# Comparing density, mean nearest-neighbour distance, longitudinal speed of sound and band gap across crystals that contain tin

Here we look at 13 crystals that contain tin. For each one the table gives density, mean nearest-neighbour distance, longitudinal speed of sound and band gap, calculated with r2SCAN+D3(BJ)-ATM using the unnamed code.

| crystal | density (g/cm³) | mean nearest-neighbour distance (Å) | longitudinal speed of sound (km/s) | band gap (eV) |
|---|---|---|---|---|
| SiSn (wurtzite) | 4.53 | 2.5921 | 5.2 | 0.464 |
| Si3SnO8 (Immm) | 5.20 | 1.7954 | 9.8 | 4.632 |
| Zn2SnO4 (spinel) | 6.50 | 2.0069 | 6.2 | 1.126 |
| SiSn (NiAs type) | 5.49 | 2.8142 | 4.4 | 0.000 |
| SnSiO4 (F-43m) | 2.63 | 1.6558 | 7.5 | 3.778 |
| SiSn (rock salt) | 5.58 | 2.7952 | 4.5 | 0.000 |
| SiSn (Pmm2) | 4.56 | 2.5536 | 5.0 | 0.000 |
| MgZn3Sn2O8 (R-3m) | 6.11 | 2.0029 | 6.4 | 1.387 |
| Ge3Sn3N8 (R-3m) | 7.11 | 1.9694 | 7.5 | 1.000 |
| SnO2 (rutile) | 6.94 | 2.0544 | 7.0 | 1.824 |
| Mg3ZnSn2O8 (R-3m) | 5.31 | 1.9981 | 6.9 | 1.941 |
| MgZnSnO4 (Imma) | 5.71 | 2.0003 | 6.6 | 1.595 |
| Mg2SnO4 (spinel) | 4.91 | 1.9963 | 7.3 | 2.761 |

- For the longitudinal speed of sound, the two ends of the range are Si3SnO8 and SiSn (NiAs type). Si3SnO8 sits at the top with 9.8 km/s, and SiSn (NiAs type) sits at the bottom with 4.4 km/s.
- On the whole, a higher longitudinal speed of sound goes with a smaller mean nearest-neighbour distance in this table. A few crystals may not follow this.
- SnO2 and MgZn3Sn2O8 go against this tendency. SnO2 has the higher longitudinal speed of sound of the two (7.0 km/s and 6.4 km/s), but its mean nearest-neighbour distance of 2.0544 Å is larger than that of MgZn3Sn2O8, which is 2.0029 Å.
- For the longitudinal speed of sound, a mean of 7.2 km/s holds for the 8 crystals that contain oxygen, and a mean of 5.3 km/s for the others.